### A table of distance to the site's neighbours, maximum gap near the Fermi level, substitution energy and change in volume per atom for point defects in crystals that contain silicon

The table below collects the distance to the site's neighbours, maximum gap near the Fermi level, substitution energy and change in volume per atom for 9 point defects in crystals that contain silicon, computed with PBEsol in VASP.

| crystal | crystal structure | defect | mean distance to neighbours (Å) | max. gap near the Fermi level (eV) | substitution energy (eV) | change in volume (%) |
|---|---|---|---|---|---|---|
| Si3Sn2C5 | R3m | Bi-doped, cell of 30 atoms | 2.31 | 0.291 | 3.74 | 3.9 |
| SiO2 | P1 | P-doped, cell of 24 atoms | 2.23 | 2.760 | 5.80 | 1.1 |
| MgSiN2 | R-3m | Li-doped, cell of 28 atoms | 2.17 | 4.464 | 1.53 | −0.7 |
| Si3Bi2O9 | P6_3/m | S-doped, cell of 28 atoms | 2.12 | 3.245 | 3.94 | 5.5 |
| SiSn | zinc blende | B-doped, cell of 32 atoms | 2.08 | 0.298 | 0.63 | −4.8 |
| Zr3SiO8 | Cmmm | Nb-doped, cell of 24 atoms | 2.06 | 1.660 | 2.52 | −0.9 |
| ZnSiO3 | R32 | Ga-doped, cell of 40 atoms | 1.99 | 3.070 | 3.55 | 1.5 |
| YNbSi2O8 | I-4 | F-doped, cell of 24 atoms | 1.96 | 2.700 | 0.43 | 2.5 |
| Si3GeO8 | Immm | Al-doped, cell of 36 atoms | 1.87 | 3.752 | 0.95 | 1.2 |

If we look down the distance to the site's neighbours column, Bi-doped Si3Sn2C5 has the largest distance to the site's neighbours, 2.31 Å, while Al-doped Si3GeO8 has the smallest distance to the site's neighbours, 1.87 Å. There's a trend here: go to a larger distance to the site's neighbours and the substitution energy tends to be higher too.

Take Li-doped MgSiN2 and Ga-doped ZnSiO3, though. The distance to the site's neighbours of Li-doped MgSiN2 is larger, 2.17 Å to 1.99 Å, but its substitution energy, at 1.53 eV, is lower than the 3.55 eV of Ga-doped ZnSiO3. Averaging the distance to the site's neighbours over the 6 crystals that contain oxygen gives 2.04 Å. Over the others it gives 2.19 Å. Here we treat the defects as neutral, and the energies assume atoms are exchanged with the pure elements.